The Poisson's ratio and estimated Vickers hardness of 8 crystals that contain arsenic were computed with UPET, using PET-MAD-S 1.6, and are shown in the following table. Unlike the other columns, the mean atomic mass is taken from the formula, not from the calculations.

| crystal | structure | mean atomic mass (u) | Poisson's ratio | estimated Vickers hardness (GPa) |
|---|---|---|---|---|
| In3SbAsP | Imm2 | 95 | 0.2976 | 3.81 |
| GaIn2AsP2 | P3m1 | 73 | 0.2800 | 4.96 |
| GaAs | wurtzite | 72 | 0.2382 | 6.08 |
| Al4InSb2As3 | Cm | 69 | 0.2692 | 4.72 |
| Ga4As3P | Pmm2 | 67 | 0.2355 | 6.39 |
| Al2In4As3N3 | Cm | 65 | 0.3215 | 5.66 |
| Al2SbAs | R3m | 63 | 0.2663 | 4.82 |
| Al6As5P | Pm | 47 | 0.2542 | 6.18 |

The Poisson's ratio ranges from 0.2355 for Ga4As3P to 0.3215 for Al2In4As3N3. There is a tendency for the Poisson's ratio to be lower when the estimated Vickers hardness is higher. The tendency does not hold for Al2In4As3N3 and Al4InSb2As3. With 5.66 GPa against 4.72 GPa, Al2In4As3N3 has the higher estimated Vickers hardness, but with 0.3215 against 0.2692, its Poisson's ratio is higher.

Whether each of these crystals can be made is not something these calculations answer. Some of them exist only on paper.